## Crystals that contain barium: net spin moment per atom and density

Here we turn to 12 crystals that contain barium. Their net spin moment per atom and density, as calculated with PBEsol in Quantum ESPRESSO 7.5, are listed in the table that follows. Unlike the other columns, the mean atomic mass is not calculated but simply read off from the formula.

```
crystal            structure  net moment per atom (μB)  mean atomic mass (u)  density (g/cm³)
Ba2LaRuO6                P-1                     0.300                  61.1              6.6
BaVSb2                I4/mmm                     0.000                 107.9              6.3
BaMn4O8                 R-3m                     0.769                  37.3              4.7
Ba2CuI2Cl4            I4/mmm                     0.010                  81.5              4.1
Ba2TiMnO6              Fm-3m                     0.300                  47.3              6.5
Ba2TaRuO6              Fm-3m                     0.100                  65.3              8.3
BaFeO3      cubic perovskite                     0.705                  48.2              6.8
BaFeF4                Cmc2_1                     0.667                  44.9              5.0
Ba2MnMoO6              Fm-3m                     0.350                  52.2              6.7
Ba3FeN3               P6_3/m                     0.000                  72.8              5.6
BaCo2As2              I4/mmm                     0.014                  81.0              7.2
Ba2NiI2Cl4            I4/mmm                     0.222                  81.0              3.9
```

The table suggests that the mean atomic mass generally runs against the net spin moment per atom: crystals whose net spin moment per atom is larger mostly have a mean atomic mass that is lower. The tendency does not hold for Ba2CuI2Cl4 and Ba3FeN3. With a larger net spin moment per atom (0.010 μB against 0.000 μB), Ba2CuI2Cl4 still has a higher mean atomic mass (81.5 u against 72.8 u). The 6 crystals that contain oxygen have a mean net spin moment per atom of 0.421 μB, while the remaining ones average 0.152 μB.